The table lists the density, c-axis product of resistivity and mean free path, phonon-limited resistivity at 300 K and electron mean free path at 300 K of 19 crystals of space group I4/mmm, calculated with PBEsol in the unnamed code.

```
crystal   density (g/cm³)  c-axis product of resistivity and mean free path (×10⁻¹⁶ Ω m²)  resistivity from phonons at 300 K (μΩ cm)  electron mean free path at 300 K (nm)
Ta2Ru              15.816                                                          10.910                                      50.79                                    2.8
Zr2TiN3             6.798                                                          10.315                                      25.52                                    3.3
V3Cu2               7.537                                                          16.805                                      30.30                                    3.7
Ta2AgRu            14.811                                                           8.376                                      26.51                                    4.0
Pt2Rh              18.792                                                           3.635                                       9.12                                    4.5
BaRh2P2             7.023                                                          16.041                                      32.02                                    4.6
TaAs2              11.237                                                           7.698                                      13.35                                    6.4
Ti2Cu               5.941                                                          15.779                                      25.17                                    6.8
Hf2Pd              13.630                                                          12.276                                      15.76                                    8.8
CuPd3              11.481                                                           9.325                                      14.02                                    9.9
HfCo2Si2            9.024                                                           8.123                                      12.53                                   10.4
WMo2               13.468                                                           6.463                                       5.72                                   13.3
TaSi2               9.117                                                          15.369                                       9.73                                   13.7
CaAg2Ge2            6.714                                                          11.431                                      10.79                                   14.3
Al4Ag               4.426                                                          10.068                                       5.36                                   14.4
CuPd2              11.310                                                           9.484                                       6.08                                   17.1
ScAg2               8.015                                                          16.404                                       9.06                                   19.0
InAg3              10.266                                                           8.868                                       4.85                                   19.2
NiCu3               9.392                                                           7.298                                       2.30                                   36.7
```

The phonon-limited resistivity at 300 K peaks at 50.79 μΩ cm for Ta2Ru and bottoms out at 2.30 μΩ cm for NiCu3. The table shows a tendency for the phonon-limited resistivity at 300 K to decrease as the electron mean free path at 300 K increases. CuPd3 breaks the pattern relative to Pt2Rh. Its electron mean free path at 300 K is longer (9.9 nm against 4.5 nm), and still its phonon-limited resistivity at 300 K is higher (14.02 μΩ cm against 9.12 μΩ cm). BaRh2P2 and Zr2TiN3 also break the tendency: BaRh2P2 has the longer electron mean free path at 300 K (4.6 nm against 3.3 nm), yet its phonon-limited resistivity at 300 K is higher than that of Zr2TiN3 (32.02 μΩ cm against 25.52 μΩ cm). The 4 crystals that contain tantalum have a mean phonon-limited resistivity at 300 K of 25.09 μΩ cm, the others one of 13.91 μΩ cm.